**Table of band gap and lattice parameter a for crystals of space group R-3m that contain oxygen**

Here are 6 crystals of space group R-3m that contain oxygen. For each one we give the band gap and lattice parameter a, calculated with LDA in the unnamed plane-wave code.

| crystal | band gap (eV) | a (Å) |
|---|---|---|
| LiCoO2 | 0.982 | 2.786 |
| NaCoO2 | 0.834 | 2.858 |
| MgZnO2 | 2.493 | 2.963 |
| LaCuO2 | 2.354 | 3.796 |
| GaCuO2 | 1.178 | 2.936 |
| CoAgO2 | 0.000 | 2.767 |

In most cases a larger lattice parameter a goes with a larger band gap. The tendency does not always hold. For NaCoO2 the lattice parameter a is 2.858 Å, for LiCoO2 it is 2.786 Å. The band gap of NaCoO2 is 0.834 eV, which is smaller than the 0.982 eV of LiCoO2.